## Crystals of space group P-43m: calculated formation energy, mean nearest-neighbour distance and density

We calculated the formation energy, mean nearest-neighbour distance and density of 19 crystals of space group P-43m with PET-OMAD-S in UPET, and the table collects the results.

```
crystal      formation energy (eV/atom)  mean nearest-neighbour distance (Å)  density (g/cm³)
LuPtBi                           −0.761                               2.8481             12.9
LuSc3Au4Sn4                      −0.819                               2.7837              9.7
Hg4Te3Se                         −0.144                               2.7354              7.9
Mg7CdSi4                         −0.125                               2.7335              2.6
Li3NbTe4                         −0.602                               2.6709              3.8
Na3LiBr4                         −1.581                               2.6499              2.6
Ge5Sn3                            0.040                               2.5506              5.5
Cu3Hg3P4                          0.205                               2.4979              8.1
Si3Ge4Pb                          0.137                               2.4550              5.2
Be4Te3Se                         −0.438                               2.3309              5.0
GeSn4C3                           0.762                               2.2748              6.5
VCu3S4                           −0.637                               2.2265              4.1
Ge7C                              0.264                               2.2141              5.5
Ta4Ge3C                           0.681                               2.2085              9.5
Si7C                              0.137                               2.1191              2.5
B4SbAs3                           0.118                               2.1061              5.5
GaSb3N4                           0.640                               2.0958              6.2
SiGeAs8C4                         1.753                               1.8629              1.3
B3SbN4                            0.195                               1.7291              5.2
```

- LuPtBi has the largest mean nearest-neighbour distance in the table, 2.8481 Å, and B3SbN4 the smallest, 1.7291 Å.
- Crystals with a higher formation energy mostly have a smaller mean nearest-neighbour distance.
- The tendency does not hold for Ge5Sn3 and VCu3S4. Although Ge5Sn3 has the higher formation energy, 0.040 eV/atom compared with −0.637 eV/atom, its mean nearest-neighbour distance of 2.5506 Å is larger than the 2.2265 Å of VCu3S4.
- GeSn4C3 and B4SbAs3 also do not follow the rule. Judged by formation energy, GeSn4C3 ranks above B4SbAs3 (0.762 eV/atom against 0.118 eV/atom), whereas its mean nearest-neighbour distance is larger than that of B4SbAs3, at 2.2748 Å compared with 2.1061 Å.